The density, band gap and volume per atom of 13 crystals that contain selenium were calculated with VASP 6.6.1 at the r2SCAN-L level and are collected in the table. The mean atomic mass follows from the formula alone and needs no calculation.

| crystal | density (g/cm³) | band gap (eV) | mean atomic mass (u) | volume per atom (Å³) |
|---|---|---|---|---|
| SrSnSe3 (cubic perovskite) | 5.0 | 0.000 | 88.6 | 29.53 |
| CdCu2SnSe4 (I-42m) | 5.6 | 0.000 | 84.3 | 24.91 |
| PbSe (Cmcm) | 7.9 | 0.191 | 143.1 | 30.10 |
| In2Ag2TeSe3 (C2) | 5.6 | 0.298 | 101.2 | 29.91 |
| Se2C (C222_1) | 4.5 | 0.921 | 56.7 | 21.14 |
| GeSe2 (C222_1) | 4.1 | 1.222 | 76.9 | 30.79 |
| Ge3Se4O2 (P1) | 4.5 | 1.433 | 62.9 | 23.43 |
| CsLaSe2 (R-3m) | 4.9 | 2.378 | 107.4 | 36.05 |
| Ca2SeS (R-3m) | 3.3 | 2.399 | 47.8 | 24.24 |
| Mg2SeS (R-3m) | 3.5 | 2.459 | 39.9 | 18.71 |
| Sr2SeS (R-3m) | 4.1 | 2.562 | 71.6 | 28.92 |
| MgSe (R3m) | 3.3 | 3.182 | 51.6 | 25.93 |
| Ca2MgSe3 (Cc) | 3.0 | 3.322 | 56.9 | 31.56 |

The largest volume per atom belongs to CsLaSe2 (36.05 Å³), the smallest volume per atom to Mg2SeS (18.71 Å³). In most cases a crystal with a higher mean atomic mass also has a larger volume per atom. Not every pair fits. SrSnSe3 has a mean atomic mass of 88.6 u and Ca2MgSe3 one of 56.9 u, yet the volume per atom of SrSnSe3 (29.53 Å³) is smaller than that of Ca2MgSe3 (31.56 Å³). A second case of this kind involves Ge3Se4O2 and MgSe: with a mean atomic mass of 62.9 u against 51.6 u, Ge3Se4O2 has the higher mean atomic mass of the two, but a volume per atom of 23.43 Å³, which is smaller than the 25.93 Å³ found for MgSe. For Se2C and Ca2MgSe3 the mean atomic mass is almost equal (56.7 u, 56.9 u), whereas the volume per atom is 21.14 Å³ for one and 31.56 Å³ for the other.